Ionisation energy and electron affinity across films that contain oxygen

For 10 films that contain oxygen, ionisation energy and electron affinity were calculated with PBE0@PBE using GPAW 26.7.0. The results are tabulated below. All structures had been relaxed with PBEsol before these calculations.

```
crystal	crystal structure	film	ionisation energy (eV)	electron affinity (eV)
GeO2(001)	rutile	7.2 Å	8.8	5.9
SnO2(001)	rutile	8.0 Å	8.3	5.3
MgGeO3(001)	C2/c	7.6 Å	8.3	3.9
GaInO3(0001)	R-3	9.4 Å	8.1	3.8
Al3GaO6(11-20)	R-3	7.3 Å	9.0	3.4
SiGeN2O(100)	P2_1	4.8 Å	8.2	3.4
SiGeO4(110)	C222_1	10.0 Å	9.8	3.3
MgZnO2(11-20)	R3m	8.1 Å	7.4	3.0
CO2(0001)	P3_121	7.7 Å	11.0	2.6
ZrHfO4(010)	Pmmn	5.4 Å	6.2	1.2
```

The electron affinity is largest for GeO2(001), at 5.9 eV, and smallest for ZrHfO4(010), at 1.2 eV. Across these crystals, the ionisation energy gives no clear indication of the electron affinity. SnO2(001) and SiGeN2O(100) match closely in ionisation energy, at 8.3 eV and 8.2 eV, while their electron affinity values, 5.3 eV and 3.4 eV, are clearly apart.